### Mean nearest-neighbour distance and density for a set of crystals of three elements

For this exercise I calculated the mean nearest-neighbour distance and density of 10 crystals of three elements with SevenNet-l3i5, running SevenNet, and collected the results in the table below. The mean atomic mass column is taken from the formula, not from the calculations.

\begin{tabular}{lrrrr}
\hline
crystal & structure & mean nearest-neighbour distance (Å) & mean atomic mass (u) & density (g/cm³) \\
\hline
Li3SbO3 & I-43m & 1.943 & 27.23 & 3.8 \\
Na2PtH6 & Fm-3m & 1.863 & 27.46 & 4.1 \\
AlCuF4 & P-43m & 1.778 & 27.75 & 3.2 \\
ZrTiO4 & P4/mmm & 2.147 & 33.85 & 5.4 \\
Ca2RuO4 & I4/mmm & 2.049 & 35.03 & 4.5 \\
Ca4MnS5 & P-6m2 & 2.686 & 37.55 & 2.3 \\
AlCu6Ge & Pmm2 & 2.594 & 60.11 & 7.9 \\
LaTaO4 & I-4m2 & 2.052 & 63.98 & 6.5 \\
CaSnSe2 & R-3m & 3.022 & 79.18 & 4.7 \\
WSiGe & Amm2 & 2.652 & 94.85 & 10.9 \\
\hline
\end{tabular}

No crystal in the table has a mean nearest-neighbour distance above that of CaSnSe2 (3.022 Å) or below that of AlCuF4 (1.778 Å). On the whole, mean atomic mass rises with mean nearest-neighbour distance in this table, though not in every case.

Compare Li3SbO3 with AlCuF4: with mean nearest-neighbour distance values of 1.943 Å and 1.778 Å, the mean nearest-neighbour distance of Li3SbO3 is larger. Its mean atomic mass, however, is lower, at 27.23 u against 27.75 u. Ca4MnS5 and LaTaO4 likewise go against the trend. I get 2.686 Å and 2.052 Å for the mean nearest-neighbour distance of Ca4MnS5 and LaTaO4, so Ca4MnS5 has the larger mean nearest-neighbour distance. Its mean atomic mass, however, is lower: 37.55 u for Ca4MnS5 and 63.98 u for LaTaO4.